For 12 crystals that contain scandium, the table gives the band gaps that WC calculations in FLEUR yield. The crystal structures come from an earlier relaxation with PBEsol. We take the mean atomic mass from the chemical formula. No calculation is needed for it. Compared with measurements, band gaps from WC usually come out smaller.

```json
[
  {"crystal": "Sc3Al2N5", "structure": "C2/m", "band gap (eV)": 0.5, "mean atomic mass (u)": 26},
  {"crystal": "YSc6N7", "structure": "R-3m", "band gap (eV)": 0.0, "mean atomic mass (u)": 33},
  {"crystal": "YSc6InN8", "structure": "C2/m", "band gap (eV)": 0.3, "mean atomic mass (u)": 37},
  {"crystal": "ScGaCu2O4", "structure": "C2/m", "band gap (eV)": 1.3, "mean atomic mass (u)": 38},
  {"crystal": "ScInCu2O4", "structure": "P-3m1", "band gap (eV)": 0.7, "mean atomic mass (u)": 44},
  {"crystal": "ScInN2", "structure": "R-3m", "band gap (eV)": 1.8, "mean atomic mass (u)": 47},
  {"crystal": "YScIn2N4", "structure": "R-3m", "band gap (eV)": 1.9, "mean atomic mass (u)": 52},
  {"crystal": "ScZn", "structure": "Fd-3m", "band gap (eV)": 0.0, "mean atomic mass (u)": 55},
  {"crystal": "Cs2ScCuCl6", "structure": "P-3m1", "band gap (eV)": 1.8, "mean atomic mass (u)": 59},
  {"crystal": "MgScSe2I", "structure": "I-4m2", "band gap (eV)": 1.7, "mean atomic mass (u)": 71},
  {"crystal": "Sc4AgRh3", "structure": "Im-3m", "band gap (eV)": 0.0, "mean atomic mass (u)": 75},
  {"crystal": "ScIr", "structure": "CsCl type", "band gap (eV)": 0.0, "mean atomic mass (u)": 119}
]
```

Across the table, the band gap and the mean atomic mass vary without any evident connection.